This entry gives the calculated volume per atom and band gap for 15 crystals that contain strontium, obtained with WC in SIESTA. The mean atomic mass listed here derives from the formula and needs no calculation.

```
crystal,structure,volume per atom (Å³),band gap (eV),mean atomic mass (u)
SrBi,Cmcm,35.97,0.0,148
SrSn3,Cu3Au type,28.16,0.0,111
SrCaPI,P4/mmm,30.19,0.0,71
Sr2BrN,R-3m,23.87,2.0,67
Sr2MgB2Se6,C2/m,24.28,1.1,63
SrBiAsS6,P312,25.60,0.0,63
Sr2HfSnO6,P4/mmm,13.72,2.3,57
BaSrHfTiO6,Pmmm,13.15,2.3,55
BaSrCoNiO5,Pmmm,12.49,0.0,47
BaSrMnCoO5,Pmmm,12.65,0.0,47
BaSrTiVO6,Pmmm,11.93,0.0,42
Sr2ScNbO6,I4/m,12.99,3.0,41
Sr2MgB2S6,C2/m,20.84,1.5,38
Sr3P2O8,R-3m,12.50,5.6,35
SrCaTi2O6,P4mm,11.69,1.8,32
```

The table shows a tendency for the mean atomic mass to be higher when the volume per atom is larger. Sr2MgB2S6 runs against this trend. Its volume per atom is larger than that of BaSrCoNiO5 (20.84 Å³ against 12.49 Å³), yet its mean atomic mass is lower (38 u against 47 u). Sr3P2O8 and BaSrTiVO6 also break the tendency. The volume per atom of Sr3P2O8 is larger (12.50 Å³ against 11.93 Å³), but its mean atomic mass is lower, at 35 u against 42 u. No crystal here exceeds SrBi in volume per atom (35.97 Å³), and none falls below SrCaTi2O6 (11.69 Å³). Among the crystals that contain oxygen, 8 in number, the volume per atom averages 12.64 Å³. Among the rest it averages 26.99 Å³.